### Results for crystals of space group Cm: maximum zone-centre phonon frequency without LO shift, minimum optical phonon frequency and mean nearest-neighbour distance

This entry records maximum zone-centre phonon frequency without LO shift, minimum optical phonon frequency and mean nearest-neighbour distance of 6 crystals of space group Cm. The values were calculated with PET-MAD-S 1.6, using UPET 0.3.1.

| crystal | max. phonon at Γ, no LO shift (cm⁻¹) | min. optical phonon at Γ (cm⁻¹) | mean nearest-neighbour distance (Å) |
|---|---|---|---|
| Ge4Sn3Te6Se | 179.24 | 27.6 | 2.856 |
| ZrSiC2 | 995.38 | 72.5 | 1.961 |
| Al4SbAsP2 | 409.97 | 69.9 | 2.425 |
| Y5GaN6 | 619.21 | 61.8 | 2.189 |
| Al2GaSbN2 | 695.47 | 109.7 | 2.047 |
| Zn4TeS3 | 307.40 | 56.0 | 2.378 |

Where the minimum optical phonon frequency was higher, the maximum zone-centre phonon frequency without LO shift was mostly higher too. Against this tendency, Al4SbAsP2 had a higher minimum optical phonon frequency than Y5GaN6 (69.9 cm⁻¹ and 61.8 cm⁻¹) but a lower maximum zone-centre phonon frequency without LO shift (409.97 cm⁻¹ and 619.21 cm⁻¹). At the top of the range in minimum optical phonon frequency stood Al2GaSbN2 with 109.7 cm⁻¹, and at the bottom Ge4Sn3Te6Se with 27.6 cm⁻¹. It remains open from these calculations whether all the crystals can be made. Several are only hypothetical.